### Exercise: formation energy, density of states near the Fermi level, density and mean nearest-neighbour distance of crystals that contain gold

Below are 12 crystals that contain gold. Their formation energy, density of states near the Fermi level, density and mean nearest-neighbour distance were computed at the r2SCAN level with GPAW 26.7.0.

```
crystal     structure  formation energy (eV/atom)  DOS within 0.2 eV of the Fermi level (states/eV per atom)  density (g/cm³)  mean nearest-neighbour distance (Å)
Au5Sn             R32                     -0.0200                                                       0.26            16.44                                2.945
CaAu5           F-43m                     -0.4357                                                       0.32            14.14                                2.926
Au4SnSb            R3                      0.0579                                                       0.38            13.55                                2.863
Ag3Au3Sn2       P-6m2                     -0.0108                                                       0.26            12.55                                2.951
TiAu           P4/nmm                     -0.4755                                                       0.50            12.00                                2.724
CuAu2Sn         P-6m2                      0.0539                                                       0.33            11.98                                2.671
InAuPdSb        F-43m                      0.0958                                                       0.69            10.95                                2.984
AuSn2Pb2         Ccc2                     -0.0086                                                       0.49            10.31                                2.928
ScAuSn       P6_3/mmc                     -0.6307                                                       0.77             9.61                                2.852
LiAuSn       P6_3/mmc                     -0.4333                                                       0.26             9.18                                2.826
Au2GeSe3         Imm2                     -0.0466                                                       0.26             7.65                                2.461
Ba2CuAuAs2      P-6m2                     -0.9715                                                       0.08             7.09                                2.877
```

Sorting by the density of states near the Fermi level does not put the formation energy in any clear order. The two quantities appear unrelated here.